Log entry, point defects in crystals that contain gallium: maximum gap near the Fermi level, change in volume per atom and distance to the site's neighbours

This table holds the maximum gap near the Fermi level, change in volume per atom and distance to the site's neighbours for 9 point defects in crystals that contain gallium. None of it is measured: the numbers were computed with PBE, using VASP.

| crystal | crystal structure | defect | max. gap near the Fermi level (eV) | change in volume (%) | mean distance to neighbours (Å) |
|---|---|---|---|---|---|
| Ga2AsP | R3m | 14.3% S | 0.488 | 1.417 | 2.51 |
| Ga3AlAs4 | Amm2 | Si-doped, cell of 32 atoms | 0.351 | 0.561 | 2.44 |
| AlGa5As2P4 | P3m1 | Zn-doped, cell of 36 atoms | 0.322 | −0.327 | 2.42 |
| Al4GaInN6 | Cm | 5.56% S | 1.923 | 4.050 | 2.33 |
| GaN | zinc blende | S-doped, cell of 32 atoms | 1.271 | 4.818 | 2.31 |
| LaGaO3 | R-3c | 4.17% F | 2.833 | 2.601 | 2.21 |
| ScGaO3 | R3c | 16.7% N | 1.928 | 2.963 | 2.16 |
| GaAlN2 | P3m1 | Mg-doped, cell of 32 atoms | 2.595 | 1.293 | 2.05 |
| Mg2ScGa3O8 | Cm | Al-doped, cell of 28 atoms | 2.656 | −1.317 | 1.87 |

On the whole, the distance to the site's neighbours goes down as the maximum gap near the Fermi level goes up. Expect some exceptions. For Ga2AsP with 14.3% S and Zn-doped AlGa5As2P4 the rule breaks down. The maximum gap near the Fermi level is 0.488 eV for Ga2AsP with 14.3% S and 0.322 eV for Zn-doped AlGa5As2P4, while the distance to the site's neighbours is 2.51 Å for Ga2AsP with 14.3% S and 2.42 Å for Zn-doped AlGa5As2P4, so the distance to the site's neighbours of Ga2AsP with 14.3% S is larger. The largest maximum gap near the Fermi level belongs to LaGaO3 with 4.17% F, with 2.833 eV, and the smallest maximum gap near the Fermi level to Zn-doped AlGa5As2P4, with 0.322 eV.